# Calculated density of states near the Fermi level and lattice parameter b for crystals of space group C2/m

For 6 crystals of space group C2/m I calculated the density of states near the Fermi level and lattice parameter b with r2SCAN, using the unnamed code, and collected the results below. Mean atomic mass is listed for reference. It follows from the formula.

| crystal | DOS within 0.2 eV of the Fermi level (states/eV per atom) | mean atomic mass (u) | b (Å) |
|---|---|---|---|
| Zn2Ge3 | 0.37 | 69.73 | 4.812 |
| Mg2Ge3 | 0.38 | 53.30 | 4.845 |
| Ni3Sn4 | 0.39 | 92.99 | 4.059 |
| Cd2Ge3 | 0.45 | 88.54 | 5.080 |
| Hf2Ta3 | 1.11 | 179.97 | 4.782 |
| Ta6Nb | 1.28 | 168.37 | 3.296 |

Of all the crystals here, Zn2Ge3 has the lowest density of states near the Fermi level, 0.37 states/eV per atom, and Ta6Nb the highest, 1.28 states/eV per atom. Density of states near the Fermi level and mean atomic mass tend to move together here. The crystals with a higher density of states near the Fermi level mostly show a higher mean atomic mass. Compare Mg2Ge3 and Zn2Ge3: Mg2Ge3 has a density of states near the Fermi level of 0.38 states/eV per atom and Zn2Ge3 one of 0.37 states/eV per atom, so Mg2Ge3 has the higher density of states near the Fermi level. Its mean atomic mass is lower, though: 53.30 u for Mg2Ge3, 69.73 u for Zn2Ge3. Mean density of states near the Fermi level: 0.40 states/eV per atom for the 3 crystals that contain germanium, 0.93 states/eV per atom for all others.